## The maximum shift of a host atom, defect formation energy and outward shift of the neighbours of point defects in crystals that contain antimony

The table below lists the maximum shift of a host atom, defect formation energy and outward shift of the neighbours of 15 point defects in crystals that contain antimony. I calculated all values with SevenNet-l3i5 in SevenNet 0.13.0.

```
crystal      crystal structure                                             defect  max. shift of a host atom (Å)  defect formation energy (eV)  mean outward shift of neighbours (Å)
ScPd6Sb                 P4/mmm                Sb-on-Sc antisite, cell of 32 atoms                          0.049                         1.868                                 0.005
BiSbO4                    C2/c                Sb-on-Bi antisite, cell of 36 atoms                          0.079                        -0.061                                -0.028
Al2Ga4InSb7                R3m  In-on-Ga antisite (site 4 of 4), cell of 42 atoms                          0.147                         0.022                                 0.143
Al3SbAs2                 I-4m2        Al vacancy (next to 4 As), cell of 53 atoms                          0.167                         1.828                                -0.165
In6SbP5                     Cm         In vacancy (site 6 of 6), cell of 35 atoms                          0.197                         2.648                                -0.172
LaYCu2Sb4                 P4mm                       La vacancy, cell of 31 atoms                          0.220                         3.761                                -0.065
BiSbTe2Se                    –  Te vacancy (site 3 of 4), sheet, cell of 19 atoms                          0.224                         1.105                                 0.044
AlGaSbP                    R3m                Sb-on-Ga antisite, cell of 28 atoms                          0.266                         1.092                                 0.208
ZnSiSbAs                   R3m                       As vacancy, cell of 27 atoms                          0.345                         1.872                                 0.185
Na2SrCdSb2              Pmc2_1                       Cd vacancy, cell of 23 atoms                          0.346                         0.950                                 0.034
AlIn3SbN3                 Pmm2                Al-on-Sb antisite, cell of 32 atoms                          0.362                         0.619                                -0.116
In4Sb3As                 P-43m                       In vacancy, cell of 31 atoms                          0.392                         1.081                                -0.350
Al3In2Sb4As                R3m  Sb-on-Al antisite (site 2 of 3), cell of 30 atoms                          0.584                         1.361                                 0.197
ZnSnSbAs                   R3m                       Sb vacancy, cell of 27 atoms                          0.589                         0.517                                -0.310
GaSb               zinc blende                       Sb vacancy, cell of 31 atoms                          0.785                         1.671                                -0.392
```

There is no clear tendency linking the defect formation energies and the maximum shifts of a host atom of these crystals. The defect formation energy ranges from -0.061 eV for the Sb-on-Bi antisite in BiSbO4 to 3.761 eV for the La vacancy in LaYCu2Sb4. I find almost the same defect formation energy for the Sb-on-Sc antisite in ScPd6Sb and the As vacancy in ZnSiSbAs, 1.868 eV against 1.872 eV, while the maximum shift of a host atom differs clearly: 0.049 Å against 0.345 Å.

For these neutral defects, the energies refer to atoms exchanged with the pure elements.